Calculated formation energy, density and volume per atom for crystals that contain gallium

This table holds formation energy, density and volume per atom for 9 crystals that contain gallium, each obtained from SevenNet-l3i5 calculations run in SevenNet 0.13.0.

<table>
<tr><th>crystal</th><th>structure</th><th>formation energy (eV/atom)</th><th>density (g/cm³)</th><th>volume per atom (Å³)</th></tr>
<tr><td>GaInP2</td><td>P3m1</td><td>−0.2886</td><td>4.32</td><td>23.663</td></tr>
<tr><td>AlGa5PN5</td><td>Cm</td><td>−0.4557</td><td>5.18</td><td>12.720</td></tr>
<tr><td>GaAlSb2</td><td>P-4m2</td><td>−0.1526</td><td>4.72</td><td>29.919</td></tr>
<tr><td>LiGaO2</td><td>P3m1</td><td>−1.8490</td><td>4.05</td><td>11.142</td></tr>
<tr><td>NbGaPb2O6</td><td>P4/mmm</td><td>−1.7884</td><td>8.48</td><td>13.176</td></tr>
<tr><td>GaIn2AsN4</td><td>I-4</td><td>0.1661</td><td>6.21</td><td>14.377</td></tr>
<tr><td>GaCuSe2</td><td>P3m1</td><td>−0.4160</td><td>5.28</td><td>22.916</td></tr>
<tr><td>MgAlGa3CdO8</td><td>R3m</td><td>−2.0710</td><td>5.33</td><td>11.138</td></tr>
<tr><td>GaInN2</td><td>Pmc2_1</td><td>−0.2018</td><td>6.40</td><td>13.778</td></tr>
</table>

GaIn2AsN4 has the highest formation energy in the table, 0.1661 eV/atom, and MgAlGa3CdO8 the lowest, −2.0710 eV/atom. As a rule, the entries with higher formation energies also show larger volumes per atom. Compare GaIn2AsN4 with GaInP2: formation energy 0.1661 eV/atom and −0.2886 eV/atom, volume per atom 14.377 Å³ and 23.663 Å³. Here the higher formation energy comes with the smaller volume per atom. Averaged over the 3 crystals that contain oxygen, the formation energy is −1.9028 eV/atom. The remaining entries average −0.2248 eV/atom.